Minimum direct gaps for crystals that contain hafnium

The table lists the minimum direct gaps of 11 crystals that contain hafnium, calculated with rSCAN in VASP. The geometries used here come from a relaxation with PBEsol. No calculation is needed for the mean atomic mass, which follows from the formula.

```
crystal                    minimum direct gap (eV)  mean atomic mass (u)
CsRbHfI6 (F-43m)                             2.378                128.70
HfPbO3 (cubic perovskite)                    2.917                 86.74
HfSnPb2O6 (P4/mmm)                           2.979                 80.76
HfTiPb2O6 (Imm2)                             3.117                 73.68
HfTiPb2O6 (R3m)                              3.085                 73.68
HfO2 (P2_1/c)                                4.635                 70.16
HfO2 (P3_121)                                5.056                 70.16
ZrHf3O8 (Pmm2)                               5.117                 62.89
HfSnO4 (Cmmm)                                3.006                 60.20
Hf3TiO8 (P-43m)                              3.895                 59.28
BaSrZrHfO6 (Pmmm)                            4.028                 59.07
```

- The minimum direct gap is largest for ZrHf3O8 (5.117 eV) and smallest for CsRbHfI6 (2.378 eV).
- The mean atomic mass tends to be lower where the minimum direct gap is larger.
- HfO2 (P3_121) and Hf3TiO8 go against this. HfO2 (P3_121) has the larger minimum direct gap (5.056 eV against 3.895 eV), yet its mean atomic mass is higher: 70.16 u against 59.28 u.